# Computed band gaps across a set of crystals that contain phosphorus

Listed here are 13 crystals that contain phosphorus together with their band gaps, which were obtained from r2SCAN calculations in GPAW 26.7.0. For every crystal, the structure entering these calculations had first been relaxed with PBEsol. No calculation is involved in the mean atomic mass, which follows from the composition given by the formula.

| crystal | structure | band gap (eV) | mean atomic mass (u) |
|---|---|---|---|
| Ga2InSb2P | P3m1 | 0.3 | 88.13 |
| In4AsPN2 | P-42m | 0.0 | 74.15 |
| HfCu2P2 | P-3m1 | 0.0 | 73.51 |
| YPb2PS6 | Fm-3m | 0.0 | 72.66 |
| GaInAsP | Pmm2 | 0.8 | 72.61 |
| Zn6As2PBr3 | P1 | 0.7 | 67.73 |
| Ga4As3P | P-43m | 1.4 | 66.83 |
| MoP | I4_1md | 0.0 | 63.46 |
| Al4Sb3P | I-42m | 1.4 | 63.02 |
| SrZn2P2 | P-3m1 | 1.1 | 56.07 |
| Al4GaAs2P3 | P1 | 1.8 | 42.04 |
| Al2GaP3 | P3m1 | 1.9 | 36.10 |
| AlGaPN | Pmc2_1 | 0.5 | 35.42 |

Moving to entries with a higher mean atomic mass, one usually finds that the band gap is smaller. This does not hold for Ga4As3P compared with AlGaPN. With a higher mean atomic mass, 66.83 u versus 35.42 u, Ga4As3P nonetheless has a larger band gap, 1.4 eV versus 0.5 eV. GaInAsP and MoP provide a further exception: with 72.61 u, the mean atomic mass of GaInAsP is higher than the 63.46 u of MoP, while the band gap of GaInAsP, at 0.8 eV, is larger than that of MoP (0.0 eV). Despite nearly equal mean atomic mass (72.66 u for YPb2PS6, 72.61 u for GaInAsP), these two crystals differ clearly in band gap (0.0 eV and 0.8 eV). Averaged over the 4 entries that contain aluminium, the band gap is 1.4 eV, whereas the remaining crystals average 0.5 eV.